Computed mean nearest-neighbour distance and formation energy in crystals that contain carbon

For this exercise I calculated the mean nearest-neighbour distance and formation energy of 11 crystals that contain carbon with PBE, running GPAW, and collected the results in the table below. The mean atomic mass column is taken from the formula, not from the calculations.

\begin{tabular}{lrrrr}
\hline
crystal & structure & mean nearest-neighbour distance (Å) & formation energy (eV/atom) & mean atomic mass (u) \\
\hline
Ta3Nb3C4 & P3m1 & 2.20 & -0.6343 & 86.96 \\
TiNbAlC & P-6m2 & 2.32 & -0.6937 & 44.94 \\
Ti2InC & P6\_3/mmc & 2.35 & -0.7195 & 55.64 \\
TaNb3C4 & Pm-3m & 2.24 & -0.6460 & 63.46 \\
K2VCS & P-6m2 & 2.58 & 0.1829 & 34.64 \\
TaCrC2 & R-3m & 2.14 & -0.2468 & 64.24 \\
TaSnPbC & Pmm2 & 2.34 & 0.5688 & 129.72 \\
Si12Ge3C & R3 & 2.25 & 0.2541 & 35.43 \\
ZrHf2C3 & Cmcm & 2.33 & -0.9724 & 80.71 \\
Nb6C5 & C2/m & 2.14 & -0.7064 & 56.14 \\
SiSn2C & P3m1 & 2.33 & 0.6792 & 69.38 \\
\hline
\end{tabular}

The formation energy ranges from -0.9724 eV/atom for ZrHf2C3 up to 0.6792 eV/atom for SiSn2C. Among these crystals, knowing the formation energy tells me little about the mean nearest-neighbour distance. The 4 crystals that contain niobium have a mean formation energy of -0.6701 eV/atom. For the others the mean is -0.0362 eV/atom.